This page collects calculated volume per atom and band gap for 6 crystals that contain tellurium. The calculations were carried out in the unnamed code at the r2SCAN+rVV10+SOC level. The mean atomic mass is derived from the formula of each crystal rather than calculated.

| crystal | mean atomic mass (u) | volume per atom (Å³) | band gap (eV) |
|---|---|---|---|
| Sc2GeTe4 (R3m) | 96.13 | 29.57 | 0.000 |
| Sn3TeSe5 (R3) | 97.62 | 27.48 | 0.470 |
| Zn4PbTe5 (R3m) | 110.67 | 31.03 | 0.414 |
| GeSb2Te4 (R3m) | 118.08 | 31.56 | 0.000 |
| GeBi2Te4 (R3m) | 143.00 | 32.98 | 0.000 |
| WTe2 (P6_3/mmc) | 146.35 | 25.68 | 0.776 |

A mean band gap of 0.000 eV is found for the 3 crystals that contain germanium, compared with 0.553 eV for the rest. Crystals with a larger volume per atom tend to have a smaller band gap. Zn4PbTe5 and Sc2GeTe4 go against this. Although the volume per atom of Zn4PbTe5 (31.03 Å³) is larger than that of Sc2GeTe4 (29.57 Å³), a larger band gap is obtained for Zn4PbTe5: 0.414 eV against 0.000 eV.